### Point defects in crystals that contain silicon: maximum gap near the Fermi level and defect formation energy

Calculations with LDA in Quantum ESPRESSO gave the maximum gap near the Fermi level and defect formation energy of 6 point defects in crystals that contain silicon, which are collected in the table.

```
crystal    crystal structure                                      defect  max. gap near the Fermi level (eV)  defect formation energy (eV)
Ge2SiN4                   Pm  Ge vacancy (site 3 of 4), cell of 27 atoms                               2.401                         9.766
ZnSiN2                  P3m1                Zn vacancy, cell of 35 atoms                               1.160                         3.524
Sr4SiIBr3              P-43m                Sr vacancy, cell of 35 atoms                               0.210                         1.679
Si3As4                 P-43m                Si vacancy, cell of 27 atoms                               0.332                         1.108
SiO2                P4_32_12                 O vacancy, cell of 23 atoms                               5.493                         0.900
SiGeSe2S2                 C2         Ge-on-Si antisite, cell of 30 atoms                               1.421                         0.837
```

Of all entries, the Ge vacancy in Ge2SiN4 has the highest defect formation energy (9.766 eV) and the Ge-on-Si antisite in SiGeSe2S2 the lowest (0.837 eV). Within this set, the maximum gap near the Fermi level gives no clear indication of the defect formation energy.

The defects are neutral, and their energies refer to atoms exchanged with the pure elements.